### Comparing density and volume per atom across crystals that contain rubidium

The following table covers 7 crystals that contain rubidium. It shows their calculated density and volume per atom, obtained with PET-MAD-S 1.6 in UPET. The mean atomic mass is not a calculated result. It follows directly from the formula of each crystal.

| crystal | structure | mean atomic mass (u) | density (g/cm³) | volume per atom (Å³) |
|---|---|---|---|---|
| RbAlF4 | Pmmn | 31.4 | 3.823 | 13.642 |
| RbScO2 | P6_3/mmc | 40.6 | 4.596 | 14.669 |
| RbWAs2F | P4/mmm | 87.6 | 6.788 | 21.436 |
| Rb2GaAuCl6 | Fm-3m | 65.0 | 4.104 | 26.311 |
| Rb2Na2Se3S3 | Cm | 55.0 | 3.207 | 28.481 |
| Rb2InAgBr5Cl | I4mm | 82.9 | 4.275 | 32.182 |
| Rb2Mg2BiSb | P4mm | 91.7 | 4.382 | 34.755 |

The largest volume per atom in this set belongs to Rb2Mg2BiSb, and the smallest volume per atom belongs to RbAlF4. Their values are 34.755 Å³ and 13.642 Å³. The mean atomic mass and the volume per atom tend to move together. A crystal with a higher mean atomic mass usually has a larger volume per atom as well. Not every pair fits. Compare RbWAs2F (mean atomic mass 87.6 u, volume per atom 21.436 Å³) with Rb2Na2Se3S3 (mean atomic mass 55.0 u, volume per atom 28.481 Å³). The mean atomic mass is higher for RbWAs2F, and yet the volume per atom is smaller.